Each row of the table corresponds to one of 11 crystals of space group P3m1 that contain bismuth and gives its elastic constant C13, lattice parameter a and elastic constant C44. The values were calculated with PBEsol using VASP 6.6.1.

```
crystal    C13 (GPa)  a (Å)  C44 (GPa)
Ga2BiAs         25.3  4.223       22.4
Al3BiSbAs       29.1  4.286       24.9
Al3Bi2As        27.0  4.328       22.8
InNi2AuBi       84.3  4.361       43.3
AlGaBiSb        22.5  4.394       19.8
CaMg2BiAs       24.7  4.535       33.3
Al2InBi3        24.4  4.583       17.0
GaInBi2         22.0  4.600       14.4
Ca2BiCl         19.3  4.645        5.6
AlIn2Bi3        23.6  4.666       14.4
NaLi5Bi2         5.7  4.816       12.5
```

Among the crystals listed, the highest elastic constant C44 belongs to InNi2AuBi (43.3 GPa) and the lowest elastic constant C44 to Ca2BiCl (5.6 GPa). A higher elastic constant C13 mostly goes together with a higher elastic constant C44 in this set, with some exceptions. One departure from this trend is Al3Bi2As: its elastic constant C13 of 27.0 GPa is higher than that of CaMg2BiAs (24.7 GPa), yet its elastic constant C44, 22.8 GPa, is lower than the 33.3 GPa of CaMg2BiAs. A close match in elastic constant C13 does not imply a close match in elastic constant C44, as the comparison of CaMg2BiAs and Al2InBi3 shows: their elastic constants C13 are 24.7 GPa and 24.4 GPa, their elastic constants C44 33.3 GPa and 17.0 GPa.